**Computed defect formation energy, maximum shift of a host atom and outward shift of the neighbours for a set of point defects in crystals that contain manganese**

The following table gathers calculated values of the defect formation energy, maximum shift of a host atom and outward shift of the neighbours for 13 point defects in crystals that contain manganese. All of them come from SevenNet-0 calculations carried out in SevenNet 0.13.0.

| crystal | crystal structure | defect | defect formation energy (eV) | max. shift of a host atom (Å) | mean outward shift of neighbours (Å) |
|---|---|---|---|---|---|
| Mn3Si | Fm-3m | Si vacancy, cell of 31 atoms | 2.791 | 0.03 | -0.02 |
| MgMnTe2 | P3m1 | Mg vacancy (site 1 of 3), cell of 35 atoms | 2.106 | 0.22 | -0.17 |
| Mn2FeSi | Heusler | Mn-on-Si antisite, cell of 32 atoms | 1.647 | 0.03 | -0.01 |
| MnPtSb | half-Heusler | Pt vacancy, cell of 23 atoms | 1.545 | 0.21 | -0.13 |
| MnB2 | P6/mmm | Mn vacancy, cell of 23 atoms | 1.113 | 0.01 | -0.01 |
| MnGa4 | Im-3m | Mn vacancy, cell of 29 atoms | 1.042 | 0.11 | -0.11 |
| Mn3Co2Ni7 | P2/m | Ni vacancy (site 5 of 5), cell of 23 atoms | 1.012 | 0.16 | -0.02 |
| MnPt8 | I4/mmm | Pt vacancy (next to 2 Mn and 10 Pt), cell of 26 atoms | 0.952 | 0.10 | -0.06 |
| CaMnSi | P4/nmm | Mn vacancy, cell of 23 atoms | 0.937 | 0.10 | -0.01 |
| TaMnAl10 | P312 | Al vacancy (site 4 of 5), cell of 35 atoms | 0.790 | 0.15 | -0.02 |
| MnCr2S4 | spinel | Mn-on-Cr antisite, cell of 28 atoms | 0.539 | 0.03 | 0.03 |
| Na2Mn2SbAs | P4mm | Mn vacancy, cell of 23 atoms | 0.082 | 0.19 | -0.04 |
| MnFeCo3Ni3 | R-3m | Fe-on-Mn antisite, cell of 32 atoms | 0.007 | 0.02 | -0.01 |

The maximum shift of a host atom and the outward shift of the neighbours broadly run against each other: where the maximum shift of a host atom is larger, the outward shift of the neighbours is usually smaller. Compare the Ni vacancy in Mn3Co2Ni7 with the Pt vacancy in MnPt8. Although the Ni vacancy in Mn3Co2Ni7 has the larger maximum shift of a host atom (0.16 Å versus 0.10 Å), its outward shift of the neighbours of -0.02 Å is larger than that of the Pt vacancy in MnPt8, which is -0.06 Å. For the 3 crystals that contain silicon, the maximum shift of a host atom averages 0.05 Å. The other crystals in the table average 0.12 Å. The maximum shift of a host atom spans a range from 0.01 Å for the Mn vacancy in MnB2 to 0.22 Å for the Mg vacancy in MgMnTe2. The defects are neutral, and their energies refer to atoms exchanged with the pure elements.